This table covers 7 crystals of space group P4/mmm. It shows densities of states near the Fermi level. These were computed with PBEsol, using FLEUR. Geometry: relaxed with PBE before the calculations shown here. The mean atomic mass is not a calculated result. It follows from the formula. Not all of these crystals need to exist in practice. Calculations like these do not settle that, and some are only on paper.

\begin{tabular}{lrr}
\hline
crystal & DOS within 0.2 eV of the Fermi level (states/eV per atom) & mean atomic mass (u) \\
\hline
Mn6Cu2CO & 0.7 & 48 \\
Al2CuIr & 0.3 & 77 \\
Ba2ZrVO6 & 0.3 & 51 \\
La2GaCu & 1.0 & 103 \\
La2InCu & 1.2 & 114 \\
La2AlCu & 0.9 & 92 \\
Fe2Co2NiPt & 0.9 & 81 \\
\hline
\end{tabular}

In the series La2AlCu 0.9 states/eV per atom, La2GaCu 1.0 states/eV per atom, La2InCu 1.2 states/eV per atom, one element moves down its group. The density of states near the Fermi level rises steadily. Sort the crystals by density of states near the Fermi level. The mean atomic mass then mostly rises along the list. So a higher density of states near the Fermi level tends to go with a higher mean atomic mass. Mn6Cu2CO and Al2CuIr are one exception. The density of states near the Fermi level of Mn6Cu2CO is higher (0.7 states/eV per atom against 0.3 states/eV per atom). But its mean atomic mass is lower (48 u against 77 u). Group the crystals. 3 of them contain lanthanum, with a mean density of states near the Fermi level of 1.0 states/eV per atom. The others give a mean of 0.6 states/eV per atom.